Calculated electron affinity and minimum direct gap for films that contain lanthanum

For 8 films that contain lanthanum the table gives electron affinity and minimum direct gap, each value calculated at the LDA level with CP2K. All crystal structures had been relaxed with r2SCAN before these calculations were run.

\begin{tabular}{lrrrr}
\hline
crystal & crystal structure & film & electron affinity (eV) & minimum direct gap (eV) \\
\hline
La2SbTe3(100) & P4/nmm & 8.8 Å & 4.6 & 0.2 \\
La2ZnNiO6(11-20) & R-3 & 11.0 Å & 5.9 & 0.5 \\
LaCuSO(100) & P4/nmm & 3.9 Å & 3.2 & 1.3 \\
LaSO(110) & Cmce & 10.7 Å & 2.0 & 1.9 \\
LaSeF(11-20) & P6\_3/mmc & 8.4 Å & 3.2 & 2.0 \\
LaVO4(110) & I4\_1/amd & 7.9 Å & 4.5 & 2.8 \\
LaCO(010) & C2/m & 7.9 Å & 2.0 & 3.0 \\
La2SO2(10-11) & P-3m1 & 9.3 Å & 2.3 & 3.0 \\
\hline
\end{tabular}

The mean electron affinity is 2.5 eV for the 3 crystals that contain sulfur and 4.0 eV for all the rest. If you sort by electron affinity, the minimum direct gaps tend to drop as you go, so a larger electron affinity mostly goes with a smaller minimum direct gap. The tendency does not hold for every pair. LaVO4(110) has the larger electron affinity (4.5 eV against 2.0 eV for LaSO(110)), yet its minimum direct gap of 2.8 eV is larger than that of LaSO(110), at 1.9 eV.